# A table of lattice parameter b, band gap and lattice parameter c for crystals of space group C222 that contain germanium

For 8 crystals of space group C222 that contain germanium we calculated the lattice parameter b, band gap and lattice parameter c with revTPSS, using VASP 6.6.1, and the results are collected in the table below. Whether every one of these crystals can actually be made is not something these calculations show, and some are known only on paper.

```
crystal        b (Å)  band gap (eV)  c (Å)
Ti2NbSi4Ge2     8.24           0.00  6.597
Ti2TaSi4Ge2     8.23           0.00  6.589
Ti2MoSi4Ge2     8.18           0.00  6.517
Ti2GeO6         9.72           3.86  6.208
TiGe2O6         9.75           4.31  6.065
GeSn3O8         9.98           1.45  5.621
Ge3SnO8         9.43           1.68  5.434
ZrHfTi2Si4Ge4   8.84           0.00  4.998
```

The mean band gap is 2.82 eV among the 4 crystals that contain oxygen and 0.00 eV among those that do not. On the whole, crystals with a larger lattice parameter b also tend to have a larger band gap, although the trend is not without exceptions. GeSn3O8 and Ti2GeO6 run against this tendency. Although the lattice parameter b of GeSn3O8 is larger, 9.98 Å as against 9.72 Å, its band gap (1.45 eV) is smaller than that of Ti2GeO6 (3.86 eV).